Listed below are the lattice parameter a and band gap of 10 crystals of space group F-43m that contain oxygen, as calculated with PBE in SIESTA.

| crystal | a (Å) | band gap (eV) |
|---|---|---|
| LiInIr4O8 | 8.9187 | 0.0 |
| KSrSnBiO6 | 8.4725 | 0.0 |
| CaTaVO6 | 7.6989 | 0.6 |
| NaIO4 | 8.2563 | 1.5 |
| CaTaNbO6 | 7.9276 | 1.6 |
| RbIO4 | 8.4772 | 1.8 |
| CaTaSbO6 | 7.9393 | 2.3 |
| BaSrMgWO6 | 8.0982 | 2.8 |
| BaSrZrHfO6 | 8.3814 | 3.3 |
| SrCaZrHfO6 | 8.2835 | 3.4 |

Of the entries, 4 contain strontium. Their mean band gap is 2.4 eV, while the remaining crystals average 1.3 eV. In this table, band gap and lattice parameter a show no clear relation. Usually, PBE underestimates band gaps relative to measured ones.